Calculated maximum shift of a host atom, gap between filled and empty levels and outward shift of the neighbours of selenium vacancies in crystals that contain selenium

Here we present maximum shift of a host atom, gap between filled and empty levels and outward shift of the neighbours for 6 selenium vacancies in crystals that contain selenium, all calculated with GFN1-xTB in tblite 0.8.0.

| crystal | crystal structure | defect | max. shift of a host atom (Å) | gap between filled and empty levels (eV) | mean outward shift of neighbours (Å) |
|---|---|---|---|---|---|
| WMoSe4 | P-6m2 | Se vacancy (next to 3 W), −1.6% biaxial strain in the (0001) plane, cell of 23 atoms | 0.1 | 0.3 | −0.07 |
| WSe2 | P6_3/mmc | Se vacancy, −3% biaxial strain in the (0001) plane, cell of 23 atoms | 0.1 | 0.3 | −0.07 |
| WSeS | P-6m2 | Se vacancy, cell of 23 atoms | 0.1 | 0.4 | −0.07 |
| W3MoSe6S2 | P3m1 | Se vacancy (site 6 of 6), cell of 35 atoms | 0.2 | 0.5 | −0.14 |
| WMoSeS3 | P3m1 | Se vacancy (next to 3 W), cell of 35 atoms | 0.2 | 0.5 | −0.13 |
| W4Se3S5 | P3m1 | Se vacancy (site 3 of 3), cell of 35 atoms | 0.2 | 0.8 | −0.13 |

As a general tendency, the gap between filled and empty levels is larger in crystals whose maximum shift of a host atom is larger.